Here we report the mean nearest-neighbour distance and surface energy for 8 films with (111) faces, all calculated with SevenNet-l3i5 using SevenNet.

| crystal | crystal structure | film | mean nearest-neighbour distance (Å) | surface energy (J/m²) |
|---|---|---|---|---|
| Sr3Ca(111) | Cu3Au type | 13.6 Å | 4.12 | 0.112 |
| LaSn3(111) | Cu3Au type | 13.7 Å | 3.23 | 0.329 |
| Ti3Ag(111) | Cu3Au type | 11.7 Å | 2.77 | 0.997 |
| Al2Pt(111) | antifluorite | 6.8 Å | 2.51 | 1.026 |
| CdPt3(111) | Cu3Au type | 4.6 Å | 2.75 | 1.320 |
| NiCu3(111) | Cu3Au type | 8.2 Å | 2.52 | 1.378 |
| TiCo3(111) | Cu3Au type | 6.1 Å | 2.50 | 1.773 |
| Ni(111) | fcc | 10.0 Å | 2.48 | 1.949 |

A higher surface energy generally goes with a smaller mean nearest-neighbour distance in this table. CdPt3(111) and Al2Pt(111) run against this tendency: CdPt3(111) has the higher surface energy (1.320 J/m² against 1.026 J/m²), yet its mean nearest-neighbour distance is larger (2.75 Å against 2.51 Å). At 1.949 J/m², the surface energy of Ni(111) is the highest in the table. Sr3Ca(111) sits at the other end with 0.112 J/m².